Below are calculated lattice thermal conductivity at 300 K, lattice parameter c and density for 8 crystals of space group R-3c. The calculations used PET-OMat-S and ran in UPET.

```
crystal  lattice thermal conductivity at 300 K (W/(m K))    c (Å)  density (g/cm³)
AlF3                                               16.43  12.6093              3.0
AlBO3                                              35.10  13.8721              3.5
GaBO3                                              12.40  14.4061              4.8
MgCO3                                              14.49  15.1865              2.9
CaGeO3                                              4.66  16.4145              3.6
Al2S3                                               9.10  16.4352              2.8
CaSiO3                                              5.72  16.5083              2.7
CaCO3                                               4.32  17.2502              2.6
```

In most cases, the crystal with the higher lattice thermal conductivity at 300 K has the smaller lattice parameter c. AlBO3 and AlF3 go against the trend. The lattice thermal conductivity at 300 K is 35.10 W/(m K) for AlBO3 and 16.43 W/(m K) for AlF3. But the lattice parameter c is 13.8721 Å for AlBO3 and 12.6093 Å for AlF3, so it is larger for AlBO3. Split the table in two. The 3 crystals that contain calcium average 4.90 W/(m K) in lattice thermal conductivity at 300 K, the rest 17.50 W/(m K). Going down a group gives no clear trend in the lattice thermal conductivity at 300 K here: CaCO3 4.32 W/(m K), CaSiO3 5.72 W/(m K), CaGeO3 4.66 W/(m K).